We take 14 crystals with the rock-salt structure and compare their mean nearest-neighbour distance, Grüneisen parameter and heat capacity at 300 K, calculated with LDA using Quantum ESPRESSO 7.5.

```json
[
  {"crystal": "NbC", "mean nearest-neighbour distance (Å)": 2.21, "Grüneisen parameter at 300 K": 1.913, "isobaric heat capacity at 300 K (J/(K·mol of atoms))": 19},
  {"crystal": "PbTe", "mean nearest-neighbour distance (Å)": 3.19, "Grüneisen parameter at 300 K": 1.909, "isobaric heat capacity at 300 K (J/(K·mol of atoms))": 25},
  {"crystal": "ScS", "mean nearest-neighbour distance (Å)": 2.55, "Grüneisen parameter at 300 K": 1.813, "isobaric heat capacity at 300 K (J/(K·mol of atoms))": 23},
  {"crystal": "TiN", "mean nearest-neighbour distance (Å)": 2.09, "Grüneisen parameter at 300 K": 1.795, "isobaric heat capacity at 300 K (J/(K·mol of atoms))": 18},
  {"crystal": "BaO", "mean nearest-neighbour distance (Å)": 2.73, "Grüneisen parameter at 300 K": 1.708, "isobaric heat capacity at 300 K (J/(K·mol of atoms))": 24},
  {"crystal": "MgS", "mean nearest-neighbour distance (Å)": 2.56, "Grüneisen parameter at 300 K": 1.621, "isobaric heat capacity at 300 K (J/(K·mol of atoms))": 23},
  {"crystal": "LaSe", "mean nearest-neighbour distance (Å)": 2.99, "Grüneisen parameter at 300 K": 1.588, "isobaric heat capacity at 300 K (J/(K·mol of atoms))": 25},
  {"crystal": "CaO", "mean nearest-neighbour distance (Å)": 2.35, "Grüneisen parameter at 300 K": 1.552, "isobaric heat capacity at 300 K (J/(K·mol of atoms))": 21},
  {"crystal": "LaS", "mean nearest-neighbour distance (Å)": 2.88, "Grüneisen parameter at 300 K": 1.542, "isobaric heat capacity at 300 K (J/(K·mol of atoms))": 24},
  {"crystal": "MgO", "mean nearest-neighbour distance (Å)": 2.08, "Grüneisen parameter at 300 K": 1.538, "isobaric heat capacity at 300 K (J/(K·mol of atoms))": 19},
  {"crystal": "CaSe", "mean nearest-neighbour distance (Å)": 2.90, "Grüneisen parameter at 300 K": 1.450, "isobaric heat capacity at 300 K (J/(K·mol of atoms))": 24},
  {"crystal": "CaS", "mean nearest-neighbour distance (Å)": 2.78, "Grüneisen parameter at 300 K": 1.435, "isobaric heat capacity at 300 K (J/(K·mol of atoms))": 23},
  {"crystal": "BaTe", "mean nearest-neighbour distance (Å)": 3.44, "Grüneisen parameter at 300 K": 1.431, "isobaric heat capacity at 300 K (J/(K·mol of atoms))": 25},
  {"crystal": "LaP", "mean nearest-neighbour distance (Å)": 2.97, "Grüneisen parameter at 300 K": 1.383, "isobaric heat capacity at 300 K (J/(K·mol of atoms))": 24}
]
```

As the heat capacity at 300 K goes up, the mean nearest-neighbour distance mostly goes up with it. The trend fails for BaO and CaS. BaO leads in heat capacity at 300 K, 24 J/(K·mol of atoms) to 23 J/(K·mol of atoms), and yet its mean nearest-neighbour distance of 2.73 Å is smaller than the 2.78 Å of CaS. Looking at mean nearest-neighbour distance, the range runs from 2.08 Å for MgO up to 3.44 Å for BaTe. Swap one element for the next one down the group and the mean nearest-neighbour distance goes up: CaO 2.35 Å, CaS 2.78 Å, CaSe 2.90 Å.